### Point defects in crystals that contain oxygen, computed maximum gap near the Fermi level and maximum atomic spin moment

The following table contains the maximum gap near the Fermi level and maximum atomic spin moment of 8 point defects in crystals that contain oxygen. All values are calculated, using HSE06 in VASP. The geometries were not relaxed in these calculations but taken from an earlier relaxation with PBEsol.

```json
[
  {"crystal": "GdTaO4", "crystal structure": "C2/c", "defect": "S-doped, cell of 24 atoms", "max. gap near the Fermi level (eV)": 4.67, "max. spin moment of an atom (μB)": 6.8},
  {"crystal": "SrTiO3", "crystal structure": "cubic perovskite", "defect": "25% Gd", "max. gap near the Fermi level (eV)": 3.61, "max. spin moment of an atom (μB)": 6.8},
  {"crystal": "Al2CoO4", "crystal structure": "spinel", "defect": "Co-on-Al antisite, cell of 28 atoms", "max. gap near the Fermi level (eV)": 3.45, "max. spin moment of an atom (μB)": 2.7},
  {"crystal": "MoO3", "crystal structure": "P2_1/c", "defect": "Rh-doped, cell of 32 atoms", "max. gap near the Fermi level (eV)": 1.25, "max. spin moment of an atom (μB)": 1.1},
  {"crystal": "ZrHfO4", "crystal structure": "I-4m2", "defect": "25% F", "max. gap near the Fermi level (eV)": 4.68, "max. spin moment of an atom (μB)": 0.7},
  {"crystal": "HfTi3O8", "crystal structure": "Cmmm", "defect": "Ti vacancy (site 2 of 2), cell of 23 atoms", "max. gap near the Fermi level (eV)": 2.08, "max. spin moment of an atom (μB)": 0.5},
  {"crystal": "Th2CeO6", "crystal structure": "Immm", "defect": "Ce vacancy, cell of 35 atoms", "max. gap near the Fermi level (eV)": 2.25, "max. spin moment of an atom (μB)": 0.4},
  {"crystal": "TiSiO4", "crystal structure": "F-43m", "defect": "25% Ta", "max. gap near the Fermi level (eV)": 4.89, "max. spin moment of an atom (μB)": 0.3}
]
```

Although the maximum gap near the Fermi level is almost identical for S-doped GdTaO4 and ZrHfO4 with 25% F, at 4.67 eV and 4.68 eV, their maximum atomic spin moment differs markedly: 6.8 μB against 0.7 μB. The maximum gap near the Fermi level and the maximum atomic spin moment do not appear to be related in any clear way here.